The table below gives the densities of states near the Fermi level of 12 crystals of four elements, calculated with PBE in SIESTA 5.4.2. The calculations used crystal structures that had previously been relaxed with LDA. The mean atomic mass in the table is not a result of the calculations. It follows directly from the formula.

| crystal | structure | mean atomic mass (u) | DOS within 0.2 eV of the Fermi level (states/eV per atom) |
|---|---|---|---|
| Al6CuRuMo | I4mm | 46.9 | 0.39 |
| TiTaWMo | Cmm2 | 127.2 | 1.02 |
| BaSrCuO3 | Imm2 | 56.1 | 0.11 |
| Sr2LaNbO6 | P4/mmm | 50.3 | 0.19 |
| Nb2Cr2CN | P4mm | 52.6 | 0.39 |
| Pt2TeSeS2 | Cm | 110.1 | 0.22 |
| BaLaTi2O6 | Fm-3m | 46.8 | 0.25 |
| Sr2NbSnO6 | P4/mmm | 48.3 | 0.40 |
| Cd3Sn2TeSe4 | I4mm | 101.8 | 0.12 |
| CaFe2AsP | I4mm | 51.5 | 0.43 |
| Fe3CoNiPt | P3m1 | 80.0 | 0.78 |
| CaMoSe2Cl | I-4m2 | 65.9 | 0.56 |

The mean atomic mass does not follow the density of states near the Fermi level in any clear way here. Averaged over the 3 crystals that contain molybdenum, the density of states near the Fermi level is 0.66 states/eV per atom. For the remaining crystals it is 0.32 states/eV per atom. In the table, TiTaWMo has the highest density of states near the Fermi level and BaSrCuO3 the lowest density of states near the Fermi level, with values of 1.02 states/eV per atom and 0.11 states/eV per atom respectively.